# Change in volume per atom and distance to the site's neighbours in point defects in crystals that contain aluminium

The table below lists the change in volume per atom and distance to the site's neighbours of 13 point defects in crystals that contain aluminium, all calculated with PBEsol in the unnamed plane-wave code.

| crystal | crystal structure | defect | change in volume (%) | mean distance to neighbours (Å) |
|---|---|---|---|---|
| Al3BAs4 | P3m1 | O-doped, cell of 32 atoms | -4.4 | 2.0487 |
| AlCd2AgTe4 | Amm2 | 25% Fe | -3.4 | 2.5954 |
| ScAl2 | cubic Laves | 25% Hf | -1.4 | 3.1302 |
| ScAl | R-3m | Fe-doped, +4.5% biaxial strain in the (111) plane, cell of 32 atoms | -0.7 | 2.8786 |
| AlInSbAs | P3m1 | Ge-doped, cell of 36 atoms | -0.6 | 2.5888 |
| Al6NiPt3 | P3m1 | Cu-doped, cell of 30 atoms | -0.6 | 2.6628 |
| AlGa5P3N3 | P3m1 | C-doped, cell of 36 atoms | -0.2 | 2.0463 |
| MnAl2Si | P6_3/mmc | Zn-doped, cell of 32 atoms | -0.1 | 2.6424 |
| ThAl2Au2 | P4/nmm | 25% La | 0.7 | 3.3775 |
| Zn3Al2Pt3 | Pm | Sn-doped, cell of 32 atoms | 2.0 | 2.8327 |
| Al3Ga2InAs3P3 | Cm | Sn-doped, cell of 36 atoms | 2.0 | 2.6136 |
| MnAlGe | P4/nmm | 25% Sn | 4.3 | 2.6899 |
| Ga3AlN4 | P3m1 | S-doped, cell of 32 atoms | 4.5 | 2.2690 |

The distance to the site's neighbours does not appear to follow the change in volume per atom in any clear way for this set of crystals. The 3 crystals that contain gallium have a mean change in volume per atom of 2.1 %, while the rest average -0.4 %.